## Calculated band gaps of crystals that contain mercury

Calculations with r2SCAN in Quantum ESPRESSO gave the band gaps shown here for 21 crystals that contain mercury. Structures: relaxed with PBE prior to the calculations reported here. The mean atomic mass is not a calculated result. It follows from the chemical formula.

```
crystal            structure  mean atomic mass (u)  band gap (eV)
Au5Hg                   P3m1                197.57           0.00
Ag5Hg                   P3m1                123.32           0.00
Ca2Hg3Si                R-3m                118.34           0.00
HgS                rock salt                116.33           0.00
HgS                 wurtzite                116.33           0.00
CdHgS2                  P3m1                 94.28           0.35
MgHg2N2                P-3m1                 90.70           0.00
MgHg2N2               I4/mcm                 90.70           0.00
CsHgCl3     cubic perovskite                 87.97           0.00
Cd2HgS3                 P3m1                 86.93           0.54
HgPdO2                  Pmna                 84.75           0.21
ZnHgS2                  P3m1                 82.52           0.62
Cd4HgS5                I-4m2                 81.05           0.89
MgHgS2                  P3m1                 72.25           0.97
Zn2CdHgS4               P3m1                 71.50           0.94
RbHgF3      cubic perovskite                 68.61           1.01
Zn3HgS4                 P3m1                 65.62           1.10
MgHgO2                  P3m1                 64.22           0.00
Zn4HgS5                I-4m2                 62.24           1.51
Mg2Zn2HgO5               R3m                 46.00           0.34
Li6HgCl8               Fm-3m                 35.06           2.80
```

Where the mean atomic mass is higher, the band gap is mostly smaller. Against the trend, Cd2HgS3, although its mean atomic mass (86.93 u) is higher than that of MgHgO2 (64.22 u), has a band gap of 0.54 eV, which is larger than the 0.00 eV of MgHgO2.